Calculated values of band gap, lattice parameter a and density follow for 10 crystals of space group P-3m1 that contain nitrogen. Method: PW91. Program: SIESTA.

```
crystal	band gap (eV)	a (Å)	density (g/cm³)
Hf4Mo2CN5	0.0	3.082	11.985
Li2HfN2	1.9	3.267	7.170
Sc2InN3	1.0	3.257	5.660
Ca2HN	1.8	3.506	2.406
Hf4Nb2CN5	0.0	3.119	11.700
Li2SnN2	1.6	3.326	5.017
MgZn2N2	0.3	3.352	5.414
Hf2TaC2N	0.0	3.231	13.446
ZrHf2C2N	0.0	3.283	10.744
Hf4Ti2CN5	0.0	3.115	10.912
```

Taking the 5 crystals that contain carbon, the band gap averages 0.0 eV, against 1.3 eV for the remainder. On the whole, the density is lower where the band gap is larger. One exception: Li2HfN2 has a larger band gap than Li2SnN2, 1.9 eV against 1.6 eV, but a higher density, 7.170 g/cm³ against 5.017 g/cm³.